**Calculated density, Poisson's ratio and Young's modulus of crystals that contain cobalt**

For 12 crystals that contain cobalt we list here the density, Poisson's ratio and Young's modulus, which were obtained from calculations with MEAM, carried out in LAMMPS. The column of mean atomic masses is derived from the formulae and does not depend on the calculations.

```
crystal      structure  density (g/cm³)  Poisson's ratio  Young's modulus (GPa)  mean atomic mass (u)
Co5Pd           P4/mmm            9.465             0.30                  263.3                 66.85
CoNi2             C2/m            8.884             0.31                  241.5                 58.77
Fe3Co            Fm-3m            8.084             0.32                  210.8                 56.62
Cr5Co             Cmmm            7.585             0.32                  206.0                 53.15
Mn2FeCo3Ni6       Pmm2            8.535             0.32                  205.6                 57.89
CoPt           WC type           15.471             0.36                  200.0                127.01
MnFe2Co           Imma            8.063             0.33                  188.4                 56.39
Co2Cu        CdI2 type            8.815             0.34                  187.9                 60.47
Mn5Fe4Co6Ni       Fmmm            8.190             0.35                  168.6                 56.90
CoCu            P4/nmm            8.777             0.33                  159.6                 61.24
CoCu3             Cmcm            8.811             0.33                  155.9                 62.39
Mn2FeCo         P4/mmm            7.983             0.35                  147.6                 56.16
```

The Young's modulus broadly moves against the Poisson's ratio, so that crystals whose Poisson's ratio is higher tend to have a Young's modulus that is lower. Compare CoPt and CoCu3. Although the Poisson's ratio of CoPt is higher (0.36 against 0.33), its Young's modulus (200.0 GPa) is higher than the 155.9 GPa of CoCu3. Averaged over the 3 crystals that contain copper, the Young's modulus comes to 167.8 GPa, compared with 203.5 GPa for the remainder. Among these crystals the Young's modulus is highest for Co5Pd, at 263.3 GPa, and lowest for Mn2FeCo, at 147.6 GPa.